For 13 crystals that contain scandium, the table reports the mean nearest-neighbour distance and band gap. All entries come from PBE calculations that we run in the unnamed plane-wave code. These results say nothing about whether all the crystals can be made, and several of them are so far only hypothetical.

```
crystal,mean nearest-neighbour distance (Å),band gap (eV)
YScAlN3 (Cc),1.999,2.318
ScTi3Al12 (P4mm),2.780,0.000
ScTaO4 (Cmmm),2.011,2.607
ScTaO4 (P2/c),1.965,4.085
Ca2ScTaO6 (I4/m),2.095,3.656
ScGaIn2N4 (I-4),2.052,1.469
Sc3InN4 (P4/mmm),2.242,0.366
YSc2Al2N5 (R3m),2.189,0.375
LaScTe (P4/nmm),3.139,0.000
YScGaN3 (Imm2),2.212,0.990
ScTaO4 (Cmc2_1),1.965,3.507
LaLuSc2Al4O12 (C2/m),1.929,3.735
Sc2CN (R-3m),2.281,0.000
```

- The table spans mean nearest-neighbour distance values between 1.929 Å, for LaLuSc2Al4O12, and 3.139 Å, for LaScTe.
- The mean nearest-neighbour distance and the band gap run in opposite directions: where the mean nearest-neighbour distance is larger, the band gap is usually smaller.
- Ca2ScTaO6 and YScAlN3 illustrate a departure: the mean nearest-neighbour distance is 2.095 Å for Ca2ScTaO6 and 1.999 Å for YScAlN3, but the band gap of Ca2ScTaO6 (3.656 eV) is larger than that of YScAlN3 (2.318 eV).
- The band gap separates YScAlN3 (2.318 eV) from ScTaO4 (P2/c) (4.085 eV), even though their mean nearest-neighbour distance nearly matches (1.999 Å and 1.965 Å).